Density and mean nearest-neighbour distance of crystals that contain tin

For 10 crystals that contain tin, density and mean nearest-neighbour distance were calculated with PET-MAD-S 1.6 in UPET 0.3.1, and the table gives the results. Mean atomic masses come from the formulas, not from the calculations.

| crystal | structure | density (g/cm³) | mean nearest-neighbour distance (Å) | mean atomic mass (u) |
|---|---|---|---|---|
| Cu2AgSn | F-43m | 9.28 | 2.739 | 88.4 |
| Au9HgSn2 | C2 | 16.14 | 2.902 | 184.2 |
| Li9Sn4 | P6_3/mmc | 3.63 | 2.799 | 41.3 |
| CdSnSe2 | R-3m | 6.44 | 2.894 | 97.3 |
| NaSn2As2 | R-3m | 5.32 | 2.763 | 82.1 |
| Ti3Sn | Cmcm | 6.06 | 2.900 | 65.6 |
| Ti5SnN6 | C2/m | 6.07 | 2.124 | 36.8 |
| Na4SnO4 | P-1 | 3.42 | 2.123 | 30.5 |
| SnSiO4 | Pmma | 2.65 | 1.701 | 35.1 |
| SnF2 | fluorite | 5.31 | 2.515 | 52.2 |

Au9HgSn2 has the largest mean nearest-neighbour distance in the table, 2.902 Å. The smallest belongs to SnSiO4, with 1.701 Å. Mean nearest-neighbour distance and mean atomic mass tend to rise together in this table. Li9Sn4 and Cu2AgSn go against this tendency. The mean nearest-neighbour distance of Li9Sn4 is 2.799 Å and that of Cu2AgSn is 2.739 Å, but the mean atomic mass of Li9Sn4, 41.3 u, is lower than that of Cu2AgSn, 88.4 u. With mean nearest-neighbour distance 2.902 Å for Au9HgSn2 and 2.894 Å for CdSnSe2, the two are close, yet their mean atomic masses differ clearly: 184.2 u against 97.3 u.